Computed values of defect formation energy and density of states near the Fermi level for point defects in crystals that contain rhenium

The table below lists the defect formation energy and density of states near the Fermi level of 12 point defects in crystals that contain rhenium, all calculated with PBE in VASP.

```
crystal,crystal structure,defect,defect formation energy (eV),DOS within 0.4 eV of the Fermi level (states/eV per atom)
NbReSi4,C2/m,"Re-on-Nb antisite, cell of 36 atoms",0.91,0.23
ReWO6,P4/mmm,"O vacancy (next to 2 W), cell of 31 atoms",3.73,0.27
Re2PbO6,R-3m,"O interstitial, cell of 28 atoms",-0.52,0.30
Re3MoTe4S4,R3m,"S vacancy (next to 1 Mo and 2 Re), cell of 23 atoms",3.64,0.37
TaVRe2O8,Cmmm,"Re vacancy, cell of 23 atoms",1.25,0.39
NbReSi,P-62m,"Si vacancy (6-fold site), cell of 26 atoms",1.44,0.41
Na2Re2AsP,P4mm,"Re vacancy, +3% biaxial strain in the (001) plane, cell of 23 atoms",-0.28,0.54
TiReGe,P-62m,"Ge vacancy (6-fold site), cell of 26 atoms",2.82,0.60
Re,hcp,"O interstitial, cell of 37 atoms",0.21,0.79
ZrRe2,P6_3/mmc,"Zr vacancy, cell of 35 atoms",4.29,0.88
Mn5Pt2Re,P4/mmm,"Pt vacancy (next to 12 Mn), cell of 31 atoms",3.53,0.93
ReMo,R-3m,"Mo vacancy, cell of 31 atoms",2.18,0.99
```

The defect formation energy ranges from −0.52 eV for the O interstitial in Re2PbO6 up to 4.29 eV for the Zr vacancy in ZrRe2. If you compare the defect formation energy with the density of states near the Fermi level crystal by crystal, no clear trend appears. All defects considered here are neutral, and their energies refer to atoms exchanged with the pure elements.